# Comparing mean nearest-neighbour distance, density and formation energy across crystals of space group C222

Below, the table shows the mean nearest-neighbour distance, density and formation energy of 13 crystals of space group C222, as we calculate them with r2SCAN in VASP 6.6.1.

| crystal | mean nearest-neighbour distance (Å) | density (g/cm³) | formation energy (eV/atom) |
|---|---|---|---|
| CuPdSn8 | 2.781 | 7.7 | -0.0126 |
| AlGaInSb2As | 2.743 | 6.3 | 0.0509 |
| Sr2AuPd3Ge4 | 2.697 | 8.1 | -0.6847 |
| HfTa2Ge6 | 2.676 | 11.0 | -0.2861 |
| Ta2NbSi6 | 2.568 | 8.0 | -0.4778 |
| Ti2TaVSi8 | 2.503 | 5.6 | -0.4761 |
| ZrTi3S8 | 2.414 | 3.2 | -1.4246 |
| Zr2CoNi3Si4 | 2.376 | 6.5 | -0.8330 |
| Si11C | 2.371 | 3.1 | 0.6442 |
| Hf3SnO8 | 2.049 | 7.8 | -3.3688 |
| Ti2TaNbO8 | 1.993 | 5.5 | -3.1003 |
| ZrGe2O6 | 1.772 | 3.1 | -2.3039 |
| GeC2O6 | 1.418 | 3.4 | -0.9999 |

The highest formation energy we find is that of Si11C, 0.6442 eV/atom, and the lowest formation energy is that of Hf3SnO8, -3.3688 eV/atom. The mean nearest-neighbour distance and the formation energy mostly rise together: a larger mean nearest-neighbour distance usually comes with a higher formation energy.

Sr2AuPd3Ge4 does not follow this trend. Its mean nearest-neighbour distance is larger than that of Si11C (2.697 Å against 2.371 Å), but its formation energy is lower (-0.6847 eV/atom against 0.6442 eV/atom). Likewise, Hf3SnO8 does not follow the tendency when we compare it with GeC2O6. Its mean nearest-neighbour distance is larger, 2.049 Å against 1.418 Å, but its formation energy is lower, -3.3688 eV/atom against -0.9999 eV/atom. The mean formation energy is -2.4432 eV/atom for the 4 crystals that contain oxygen, compared with -0.3889 eV/atom for the rest of the table.